For 17 crystals of two elements, the elastic constant C44 and mean nearest-neighbour distance given below were obtained from LDA calculations performed with SIESTA 5.4.2.

| crystal | structure | C44 (GPa) | mean nearest-neighbour distance (Å) |
|---|---|---|---|
| Si3N4 | P6_3/m | 97.2 | 1.7274 |
| Co3N4 | Fd-3m | 80.2 | 1.8040 |
| CuO | P4_2/mmc | 2.1 | 1.9104 |
| CrN | rock salt | 69.7 | 2.0019 |
| PbO | P4/nmm | 17.7 | 2.3237 |
| TaS2 | R3m | 17.1 | 2.4447 |
| WSe3 | P6/mmm | 14.8 | 2.4508 |
| Ga2Pt | antifluorite | 28.1 | 2.5485 |
| InAs | zinc blende | 37.1 | 2.6200 |
| MgBr2 | CdI2 type | 8.2 | 2.6569 |
| NaGe2 | CdI2 type | 11.2 | 2.6654 |
| NiPt3 | Cu3Au type | 133.1 | 2.6838 |
| PtTe2 | CdI2 type | 41.6 | 2.7038 |
| NaAg2 | cubic Laves | 40.1 | 2.8974 |
| NaAu2 | cubic Laves | 45.0 | 2.9007 |
| Bi3Sb5 | R3m | 25.5 | 2.9561 |
| GeTe | rock salt | 29.6 | 2.9613 |

Within this set, the mean nearest-neighbour distance does not vary in any consistent way with the elastic constant C44. Separating the 3 crystals that contain nitrogen from the others gives mean values of the elastic constant C44 of 82.4 GPa and 32.2 GPa, respectively.